### Calculated density and maximum zone-centre phonon frequency without LO shift of crystals of two elements

We calculate the density and maximum zone-centre phonon frequency without LO shift of 15 crystals of two elements with PET-OMAD-S+D3(BJ) in UPET 0.3.1, and the following table reports the results.

| crystal | structure | density (g/cm³) | max. phonon at Γ, no LO shift (cm⁻¹) |
|---|---|---|---|
| OsGe | P2_13 | 15.6 | 311.29 |
| Bi2S3 | R-3m | 7.1 | 273.27 |
| Sb2Se3 | R-3m | 6.4 | 204.94 |
| CdTe | zinc blende | 6.0 | 154.17 |
| SnSe2 | rutile | 5.8 | 213.68 |
| InAs | wurtzite | 5.8 | 218.73 |
| InBr | Cmcm | 5.7 | 111.59 |
| BaO | P6_3/mmc | 5.4 | 278.01 |
| SnS2 | rutile | 4.5 | 366.93 |
| TiO2 | P4_2/mnm | 4.4 | 799.32 |
| SiSe2 | P6_222 | 3.4 | 494.83 |
| Si3N4 | P6_3/m | 3.2 | 1042.94 |
| MgF2 | rutile | 3.2 | 513.51 |
| SiS2 | P6_222 | 2.0 | 593.58 |
| HC2 | P2_1/c | 1.5 | 3096.06 |

Among these crystals, OsGe has the highest density, 15.6 g/cm³, and HC2 the lowest, 1.5 g/cm³. On the whole, the density falls as the maximum zone-centre phonon frequency without LO shift rises, although the trend admits exceptions. OsGe and InBr depart from the trend. With a maximum zone-centre phonon frequency without LO shift of 311.29 cm⁻¹, OsGe exceeds InBr (111.59 cm⁻¹), yet the density of OsGe, 15.6 g/cm³, is higher than that of InBr, 5.7 g/cm³. The 3 crystals that contain silicon have a mean density of 2.9 g/cm³, the others one of 6.0 g/cm³.